### Table of gap between filled and empty levels, change in volume per atom and maximum atomic spin moment for point defects in crystals that contain oxygen

The following table holds calculated gap between filled and empty levels, change in volume per atom and maximum atomic spin moment for 18 point defects in crystals that contain oxygen. The calculations used r2SCAN and were run in the unnamed plane-wave code.

| crystal | crystal structure | defect | gap between filled and empty levels (eV) | change in volume (%) | max. spin moment of an atom (μB) |
|---|---|---|---|---|---|
| SiO2 | rutile | 25% Na | 0.00 | 22.3 | 0.71 |
| NiO | rock salt | 12.5% Au | 0.00 | 5.2 | 1.70 |
| NbGaO4 | C2/m | Pb-doped, cell of 36 atoms | 0.44 | 4.8 | 0.19 |
| HfO2 | P2_1/c | 25% Cd | 0.00 | 4.5 | 0.52 |
| WO3 | P6/mmm | Sc-doped, cell of 24 atoms | 0.00 | 4.2 | 0.29 |
| NbAlO4 | C2/m | Cd-doped, cell of 36 atoms | 0.56 | 4.0 | 0.37 |
| MgTiO3 | R-3 | Sb-doped, cell of 40 atoms | 0.00 | 2.9 | 0.12 |
| AlGa3O6 | R3 | 16.7% Ge | 0.00 | 2.6 | 0.20 |
| ZrO2 | Pca2_1 | 12.5% Cd | 0.24 | 1.6 | 0.45 |
| Ca2SnO4 | Pbam | Cd-doped, cell of 28 atoms | 0.09 | 1.0 | 0.29 |
| Ba2CuO2F | R-3m | Mg-doped, cell of 42 atoms | 0.47 | 0.8 | 0.05 |
| Sr2GeO4 | Ama2 | Y-doped, cell of 28 atoms | 0.91 | 0.6 | 0.19 |
| Zn3TeO6 | R3 | 8.33% Fe | 0.00 | 0.5 | 3.52 |
| Sc2AlGaO6 | R3 | Zn-doped, cell of 40 atoms | 0.00 | 0.4 | 0.12 |
| MgWO4 | P2/c | 12.5% Cu | 0.88 | -0.1 | 0.72 |
| LiLa2FeO6 | R-3 | Sr-doped, cell of 40 atoms | 0.00 | -0.1 | 2.43 |
| Y2ZnNiO6 | R-3 | Al-doped, cell of 40 atoms | 0.00 | -1.0 | 0.37 |
| AlGaIn2O6 | P-6m2 | Zn-doped, cell of 30 atoms | 0.00 | -1.5 | 0.11 |

The largest change in volume per atom in the table belongs to SiO2 with 25% Na, the smallest change in volume per atom to Zn-doped AlGaIn2O6. Between maximum atomic spin moment and change in volume per atom, the values in the table reveal no clear connection. For SiO2 with 25% Na and MgWO4 with 12.5% Cu, the maximum atomic spin moment is almost the same (0.71 μB and 0.72 μB), while the change in volume per atom is 22.3 % for the first and -0.1 % for the second.